**Films that contain tin, mean nearest-neighbour distance, surface energy, density of states near the Fermi level and work function**

The mean nearest-neighbour distance, surface energy, density of states near the Fermi level and work function in this table come from PBE calculations in Quantum ESPRESSO and cover 16 films that contain tin.

```
crystal,crystal structure,film,mean nearest-neighbour distance (Å),surface energy (J/m²),DOS within 0.2 eV of the Fermi level (states/eV per atom),work function (eV)
AuSn4(001),Ccce,6.6 Å,2.7419,0.40,0.4,4.02
InSn(110),P4/mmm,9.4 Å,3.1658,0.42,0.6,4.06
HfSn2(0001),P6_222,10.3 Å,2.9545,1.16,0.7,3.99
GeSn(010),Fmmm,8.2 Å,2.7240,0.44,0.5,4.21
Ni2CuSn(001),Cmcm,4.3 Å,2.5315,1.10,0.6,4.52
CuSnP2(110),I-42d,7.9 Å,2.3100,0.69,0.5,4.93
IrSn4(110),Ccce,8.4 Å,2.6936,0.71,0.5,4.18
PtSn4(001),Ccce,6.5 Å,2.6807,0.57,0.5,4.10
CuAgAu2Sn2(100),Immm,6.0 Å,2.7287,0.66,0.4,4.33
PdSn2Pb2(100),P2/c,18.1 Å,2.8552,0.27,0.5,3.85
MnNi2Sn(110),Heusler,8.6 Å,2.5421,1.21,0.7,4.40
AuPdSn2(11-20),P-3m1,6.3 Å,2.7295,0.75,0.5,4.15
AuPdSn8(010),C222,17.6 Å,2.8264,0.35,0.5,3.99
Ti3Sn(001),Cmcm,4.7 Å,2.7427,1.52,2.0,4.22
CuAuSn2(001),Pnnm,6.5 Å,2.7096,0.73,0.7,4.44
In2AuSn2(001),C2/m,12.7 Å,2.9763,0.33,0.5,4.01
```

- Of all entries, InSn(110) has the largest mean nearest-neighbour distance, at 3.1658 Å, and CuSnP2(110) has the smallest, at 2.3100 Å.
- On the whole, mean nearest-neighbour distance falls as work function rises in this table, with some exceptions.
- One exception is CuAgAu2Sn2(100): its work function is larger than that of PtSn4(001) (4.33 eV against 4.10 eV), yet its mean nearest-neighbour distance is larger (2.7287 Å against 2.6807 Å).